For 7 crystals of space group P2/m we collect here the density of states near the Fermi level, density and mean nearest-neighbour distance, obtained from calculations with PBEsol in GPAW 26.7.0.

```
crystal	DOS within 0.2 eV of the Fermi level (states/eV per atom)	density (g/cm³)	mean nearest-neighbour distance (Å)
FeCoNiPt	0.88	12.69	2.55
ReW3	0.72	19.86	2.71
CoAsS	0.45	6.31	2.24
CuAu3Bi4	0.41	12.84	2.80
Al5Cu	0.38	3.59	2.71
ZrTiC2	0.26	5.81	2.18
MnMoB8	0.16	5.06	1.82
```

Crystals with a higher density mostly show a higher density of states near the Fermi level too, even if a few do not follow this pattern. A counterexample is provided by ReW3 and FeCoNiPt. With a density of 19.86 g/cm³, ReW3 lies above FeCoNiPt at 12.69 g/cm³, but its density of states near the Fermi level, at 0.72 states/eV per atom, is lower than the 0.88 states/eV per atom found for FeCoNiPt. The density spans a range from 3.59 g/cm³ for Al5Cu to 19.86 g/cm³ for ReW3.